For 13 crystals of space group F-43m that contain oxygen, lattice parameter a and band gap were calculated with r2SCAN in VASP and are tabulated below.

```
crystal      a (Å)  band gap (eV)
BaNaZrBiO6  8.3316           1.90
BaSrZrNbO6  8.2472           0.00
BaPbSO6     8.2166           0.00
BaSrZrTiO6  8.1294           2.86
SrCaHfNbO6  8.1043           0.00
BaSrZrGeO6  8.0167           4.70
KBaTiNbO6   7.9947           2.03
MgHfTiPbO6  7.9568           2.50
SrLaTiFeO6  7.8370           0.85
BeWO4       7.8328           5.10
LaTiAlPbO6  7.7227           2.93
K2GaBO4     7.5617           4.17
TlClO4      7.5480           5.31
```

With almost equal lattice parameters a of 8.0167 Å and 7.9947 Å, BaSrZrGeO6 and KBaTiNbO6 still differ clearly in band gap: 4.70 eV against 2.03 eV. Crystals whose lattice parameter a is larger tend to have a smaller band gap. One case against the tendency is BaSrZrTiO6 versus SrLaTiFeO6: lattice parameter an 8.1294 Å against 7.8370 Å, but band gap 2.86 eV against 0.85 eV, so the band gap of BaSrZrTiO6 is larger. The 3 crystals that contain niobium have a mean band gap of 0.68 eV, the others one of 3.03 eV.